# Crystals of three elements: degree of spin polarisation near the Fermi level, Fermi velocity and net spin moment per atom

Listed below are 9 crystals of three elements with their degree of spin polarisation near the Fermi level, Fermi velocity and net spin moment per atom, as obtained from r2SCAN calculations in VASP 6.6.1. The crystal structures used here had been relaxed beforehand with PBEsol.

| crystal | structure | degree of spin polarisation (%) | mean Fermi velocity (×10⁵ m/s) | net moment per atom (μB) |
|---|---|---|---|---|
| TiCo2Sn | Heusler | 99 | 4.51 | 0.5 |
| MnFeCo | I4mm | 43 | 3.29 | 2.4 |
| CoNi2Cu | P2/m | 67 | 3.17 | 0.8 |
| FeNiB2 | Amm2 | 18 | 4.66 | 0.4 |
| Fe2RuPb | Heusler | 55 | 3.48 | 1.7 |
| CrFeSb2 | P-3m1 | 46 | 3.61 | 1.1 |
| NbMnC2 | Amm2 | 19 | 3.76 | 0.6 |
| Co2MoSi | Heusler | 83 | 3.31 | 1.0 |
| AlCoAg | P3m1 | 4 | 5.90 | 0.5 |

For most crystals in the table, a larger net spin moment per atom is accompanied by a lower Fermi velocity. Against this tendency, the Fermi velocity of Fe2RuPb (3.48 ×10⁵ m/s) is higher than that of CoNi2Cu (3.17 ×10⁵ m/s), even though the net spin moment per atom of Fe2RuPb (1.7 μB) is larger than that of CoNi2Cu (0.8 μB).